Below are calculated values of work function and density of states near the Fermi level for 14 films that contain palladium. All calculations used PBE in Quantum ESPRESSO. Before these calculations, all structures had been relaxed with PBEsol.

| crystal | crystal structure | film | work function (eV) | DOS within 0.2 eV of the Fermi level (states/eV per atom) |
|---|---|---|---|---|
| PdGe(001) | Pnma | 12.4 Å | 4.45 | 0.4 |
| Ti2ZnPd(110) | P4/mmm | 9.0 Å | 4.52 | 1.5 |
| PdPt(101) | – | 14 Å, Pt at the surface | 5.46 | 1.9 |
| PdIr(10-11) | R-3m | 9.4 Å | 5.11 | 1.3 |
| AlPd(110) | CsCl type | 6.5 Å | 4.70 | 0.4 |
| AuPd3Pt2(101) | – | 14 Å, Au at the surface | 5.29 | 1.6 |
| PdTe2(11-20) | CdI2 type | 10.1 Å | 4.63 | 0.5 |
| NiPdSi2(100) | P2_1 | 9.0 Å | 4.88 | 0.3 |
| Ni3Pd2(001) | – | 9 Å, Pd at the surface | 5.07 | 1.5 |
| Pd2Ru(111) | – | 13 Å, Ru at the surface | 5.28 | 1.6 |
| AuPd2(111) | – | 13 Å, Au at the surface | 5.19 | 1.3 |
| SrPd2Ge2(100) | I4/mmm | 8.7 Å | 3.80 | 0.6 |
| AuPd(11-20) | R-3m | 8.5 Å | 5.05 | 1.0 |
| Co5Pd2(110) | – | 9 Å, Pd at the surface | 4.67 | 1.1 |

The work function and the density of states near the Fermi level tend to rise together. Where the work function is larger, the density of states near the Fermi level is mostly higher. Compare AuPd(11-20) and Ti2ZnPd(110). The work function is 5.05 eV for AuPd(11-20) and 4.52 eV for Ti2ZnPd(110), and the density of states near the Fermi level is 1.0 states/eV per atom for AuPd(11-20) and 1.5 states/eV per atom for Ti2ZnPd(110). The crystal with the larger work function thus has the lower density of states near the Fermi level, against the tendency. With a work function of 4.70 eV for AlPd(110) and 4.67 eV for Co5Pd2(110), the two are almost equal in work function. Their density of states near the Fermi level, at 0.4 states/eV per atom and 1.1 states/eV per atom, is not.